Listed here are longitudinal speeds of sound for 11 crystals that contain copper. They were obtained from calculations with UPET 0.3.1 at the PET-OMAD-S level. The mean atomic mass requires no calculation beyond the formula of each crystal.

```
crystal       structure  mean atomic mass (u)  longitudinal speed of sound (km/s)
Co4CuPt3O8         R-3m                 63.28                                 5.9
Al4CuRu          P4/mmm                 45.42                                 5.8
Al2Cu              Cmcm                 39.17                                 5.6
TiNbCu6            Pmm2                 65.26                                 5.3
Cu3PS4             P2_1                 43.73                                 5.1
GaCu6Si            Pmm2                 59.89                                 4.9
Al2CuAu            P2/m                 78.62                                 4.6
La2Al4Cu3Ag3       Amm2                 75.00                                 4.6
CuSe          rock salt                 71.26                                 4.4
CuIr                P-1                127.88                                 4.3
Zn3Cu7Au2          P321                 86.24                                 4.1
```

At the upper end of the longitudinal speed of sound range is Co4CuPt3O8 with 5.9 km/s. At the lower end is Zn3Cu7Au2 with 4.1 km/s. Crystals with a higher mean atomic mass tend to have a lower longitudinal speed of sound, though not in every case. A counterexample is Co4CuPt3O8 against Cu3PS4: its mean atomic mass is higher (63.28 u against 43.73 u), but its longitudinal speed of sound of 5.9 km/s is higher than the 5.1 km/s of Cu3PS4.